This table covers 8 crystals of space group P4/nmm and gives lattice parameter a and basal-plane product of resistivity and mean free path for each. The values come from r2SCAN calculations run in the unnamed code.

```
crystal,a (Å),basal-plane product of resistivity and mean free path (×10⁻¹⁶ Ω m²)
TiVC,3.08,8.8
AuRh,2.79,7.8
TiVN,3.04,9.4
TiVAs,3.47,16.8
TaPt,3.34,10.4
TaPd,3.29,10.0
TaNi,3.14,9.3
TaRh,3.26,6.8
```

The basal-plane product of resistivity and mean free path of TiVAs is the largest here, at 16.8 ×10⁻¹⁶ Ω m². That of TaRh is the smallest, at 6.8 ×10⁻¹⁶ Ω m². Sort the rows by basal-plane product of resistivity and mean free path, and the lattice parameter a mostly rises along with it.

One exception is TiVN. Its basal-plane product of resistivity and mean free path is larger than that of TaRh, 9.4 ×10⁻¹⁶ Ω m² against 6.8 ×10⁻¹⁶ Ω m². Yet its lattice parameter a is smaller, 3.04 Å against 3.26 Å. Split the table. The 3 crystals that contain vanadium average 11.7 ×10⁻¹⁶ Ω m² in basal-plane product of resistivity and mean free path, the remaining ones 8.9 ×10⁻¹⁶ Ω m². Replacing one element by the next in its group gives TaNi 9.3 ×10⁻¹⁶ Ω m², TaPd 10.0 ×10⁻¹⁶ Ω m², TaPt 10.4 ×10⁻¹⁶ Ω m². The basal-plane product of resistivity and mean free path increases each time.